Here we look at 10 point defects in crystals that contain phosphorus. The table shows their change in volume per atom and distance to the site's neighbours. We calculated these values with PET-OMAD-S+D3(BJ), using UPET 0.3.1.

```
crystal     crystal structure                      defect  change in volume (%)  mean distance to neighbours (Å)
Al2GaInP4               P-4m2                      25% Bi                 11.31                           2.6577
InB2P3                     R3                    12.5% Sn                  5.85                           2.5290
Al2AsP                     Cm                    16.7% Cd                  2.78                           2.5449
Ga3In2As4P              I-4m2                      25% Se                  2.38                           2.6048
Al4AsP3                   R3m  Te-doped, cell of 32 atoms                  1.32                           2.6156
AlBPN                     R3m   C-doped, cell of 28 atoms                  0.86                           1.5872
AlP               zinc blende  Ga-doped, cell of 32 atoms                 -0.12                           2.3412
TaP                    I4_1md   S-doped, cell of 36 atoms                 -0.22                           2.4852
AlInAsP                  P3m1  Si-doped, cell of 36 atoms                 -0.30                           2.3632
AlGa5As4P2               Pmm2  Si-doped, cell of 24 atoms                 -0.71                           2.3182
```

There is a tendency in the table. Crystals with a larger change in volume per atom generally show a larger distance to the site's neighbours. It holds for most crystals, but not necessarily for all. Take InB2P3 with 12.5% Sn and Te-doped Al4AsP3 as a counterexample. Their change in volume per atom values are 5.85 % and 1.32 %. Their distance to the site's neighbours values are 2.5290 Å and 2.6156 Å. So InB2P3 with 12.5% Sn has the larger change in volume per atom, but its distance to the site's neighbours is smaller. The change in volume per atom is largest for Al2GaInP4 with 25% Bi. Its value is 11.31 %. The change in volume per atom is smallest for Si-doped AlGa5As4P2. Its value is -0.71 %.